The table gives density and volume per atom for 8 elemental crystals, calculated with PBE+D3 in VASP.

```
crystal  structure  density (g/cm³)  volume per atom (Å³)
Te          P4/nmm              5.8                  36.6
Ge         diamond              5.1                  23.6
Zr             bcc              7.0                  21.7
Au             fcc             19.0                  17.2
Al             fcc              2.8                  16.1
Cu             fcc              9.3                  11.3
Ni             fcc              9.2                  10.6
C         P6_3/mmc              3.5                   5.7
```

No clear pattern links the volume per atom to the density among these crystals. Density equals the mean atomic mass divided by the volume per atom. With mass in u and volume in Å³, multiplying by 1.6605 gives g/cm³. Te has the largest volume per atom in the table, at 36.6 Å³, and C the smallest, at 5.7 Å³.